For 14 silver-doped crystals that contain germanium, the maximum gap near the Fermi level, change in volume per atom and distance to the site's neighbours listed here come from calculations with r2SCAN, carried out in the unnamed code.

```
crystal     crystal structure                                                               defect  max. gap near the Fermi level (eV)  change in volume (%)  mean distance to neighbours (Å)
MgCu2GeTe4              I-42m                                           Ag-doped, cell of 40 atoms                                0.37                  1.16                           2.7559
Mg2Ge            antifluorite                                           Ag-doped, cell of 48 atoms                                0.47                 -0.19                           2.8121
GeTe                      R3m                                           Ag-doped, cell of 32 atoms                                0.58                 -0.56                           3.0722
CdCu2GeS4              Pmn2_1                                           Ag-doped, cell of 32 atoms                                0.95                 -0.50                           2.5311
BeCdGe2P4                 I-4                                           Ag-doped, cell of 40 atoms                                1.13                 -0.68                           2.4273
MgGeP2                  I-42d                                           Ag-doped, cell of 40 atoms                                1.26                 -0.46                           2.4953
ZnGeP2                  I-42d                                           Ag-doped, cell of 40 atoms                                1.26                  0.56                           2.4312
ZnGeN2                 Pna2_1                                           Ag-doped, cell of 32 atoms                                1.57                  1.74                           2.2205
Ge2SnO6                    C2                                           Ag-doped, cell of 36 atoms                                1.65                 -1.30                           2.0136
GeO2                 P4_12_12                                           Ag-doped, cell of 24 atoms                                1.79                  5.07                           1.9579
Mg2GeO4                spinel                                           Ag-doped, cell of 56 atoms                                2.33                  1.51                           2.2293
SiGeO4                   Cmmm  Ag-doped, −1.5% biaxial strain in the (001) plane, cell of 48 atoms                                2.77                  1.92                           1.9878
MgGeO3                    R-3                                           Ag-doped, cell of 40 atoms                                2.92                  2.17                           2.2379
Si2GeO6                    C2                                           Ag-doped, cell of 36 atoms                                3.68                  1.54                           1.9932
```

As a rule, crystals with a larger maximum gap near the Fermi level here have a smaller distance to the site's neighbours, though the pattern is not without exceptions. The trend does not always hold. Ag-doped MgGeO3 has a larger maximum gap near the Fermi level than Ag-doped Ge2SnO6 (2.92 eV against 1.65 eV), yet its distance to the site's neighbours is larger: 2.2379 Å compared with 2.0136 Å. The largest maximum gap near the Fermi level in the table belongs to Ag-doped Si2GeO6, at 3.68 eV, while Ag-doped MgCu2GeTe4 sits at the other end with 0.37 eV.